This table covers 8 lanthanum-doped crystals that contain oxygen. Its columns show the substitution energy and gap between filled and empty levels. Each value is the result of a calculation with PBE, done in SIESTA 5.4.2.

| crystal | crystal structure | defect | substitution energy (eV) | gap between filled and empty levels (eV) |
|---|---|---|---|---|
| ScIn3O6 | R3 | La-doped, cell of 30 atoms | -4.4 | 1.9 |
| BaTiO3 | R3m | La-doped, −1.6% biaxial strain in the (0001) plane, cell of 35 atoms | -0.9 | 0.0 |
| BaSrIn2O5 | Cc | La-doped, cell of 36 atoms | -0.9 | 0.0 |
| SrTiO3 | P4/mmm | La-doped, +1% biaxial strain in the (001) plane, cell of 30 atoms | -0.8 | 0.0 |
| MgZn2O3 | Cmc2_1 | La-doped, cell of 24 atoms | 0.2 | 0.0 |
| Y3ScO6 | R3 | La-doped, cell of 30 atoms | 0.4 | 4.4 |
| Y2O3 | Ia-3 | La-doped, cell of 40 atoms | 0.6 | 4.1 |
| BaZrO3 | I4/mcm | La-doped, cell of 30 atoms | 3.9 | 0.0 |

Does the substitution energy follow the gap between filled and empty levels here? Not in any clear way. At the top for substitution energy stands La-doped BaZrO3, with 3.9 eV. At the bottom stands La-doped ScIn3O6, with -4.4 eV.